# Calculated surface energy and mean nearest-neighbour distance of films with (111) faces that contain copper

Here 7 films with (111) faces that contain copper are compared by their surface energy and mean nearest-neighbour distance, each value calculated with EAM as implemented in LAMMPS.

```
crystal     crystal structure    film  surface energy (J/m²)  mean nearest-neighbour distance (Å)
CuAu3(111)         Cu3Au type   6.9 Å                   1.26                               2.7016
Cu3Au(111)         Cu3Au type  10.9 Å                   1.32                               2.5884
Cu(111)                   fcc  12.4 Å                   1.24                               2.5371
AlCu3(111)         Cu3Au type   4.3 Å                   1.40                               2.5232
NiCu3(111)         Cu3Au type   6.1 Å                   1.54                               2.5212
Co3Cu(111)         Cu3Au type   8.2 Å                   1.84                               2.4927
Al2Cu(111)       antifluorite   9.9 Å                   1.05                               2.4437
```

Of all entries, Co3Cu(111) shows the highest surface energy (1.84 J/m²), while Al2Cu(111) shows the lowest (1.05 J/m²). If the crystals are sorted by mean nearest-neighbour distance, the surface energy column does not follow in any clear way.